The following table summarises the ionisation energy and minimum direct gap of 7 sheets that contain selenium, each calculated with vdW-DF-C09 as implemented in SIESTA. We did not relax the structures again. They had already been relaxed with PBE+D3(BJ).

| crystal | form | ionisation energy (eV) | minimum direct gap (eV) |
|---|---|---|---|
| Mo2SeS3 | single layer | 5.94 | 1.719 |
| HfSnSe4 | single layer | 5.91 | 1.094 |
| In2SeS | 2 layers | 5.77 | 1.272 |
| GaInSe2 | 2 layers | 5.75 | 1.095 |
| Ga2SeS | 4 layers | 5.46 | 1.460 |
| WMoSe4 | single layer | 5.42 | 1.601 |
| MoSe2 | 4 layers | 5.02 | 1.493 |

The highest ionisation energy in the table belongs to Mo2SeS3, with 5.94 eV, and the lowest ionisation energy to MoSe2, with 5.02 eV. We find no clear connection between the minimum direct gap and the ionisation energy for these crystals.